# Calculated minimum optical phonon frequency, maximum zone-centre phonon frequency without LO shift and lattice parameter c of crystals of space group I4_1md that contain nitrogen

For 8 crystals of space group I4_1md that contain nitrogen we calculated the minimum optical phonon frequency, maximum zone-centre phonon frequency without LO shift and lattice parameter c with PET-OMat-S, running UPET, and the results are summarised below.

```
crystal,min. optical phonon at Γ (cm⁻¹),"max. phonon at Γ, no LO shift (cm⁻¹)",c (Å)
TiSiN,-251,635,7.7123
VMnN,135,644,8.1955
TiWN,109,628,8.2951
TiMoN,122,612,8.4258
TiNbCN,164,637,8.8463
HfNbCN,128,609,9.1415
ZrNbCN,132,603,9.1806
NbN,202,556,10.4007
```

At the top end, NbN reaches a lattice parameter c of 10.4007 Å, and at the bottom end TiSiN has 7.7123 Å. In most cases a crystal with a higher maximum zone-centre phonon frequency without LO shift has a smaller lattice parameter c. One exception is TiNbCN, whose maximum zone-centre phonon frequency without LO shift of 637 cm⁻¹ is higher than the 628 cm⁻¹ of TiWN, whilst its lattice parameter c, 8.8463 Å, is larger than 8.2951 Å. A negative frequency in this table marks an imaginary phonon mode, and a structure with one is not stable in this form.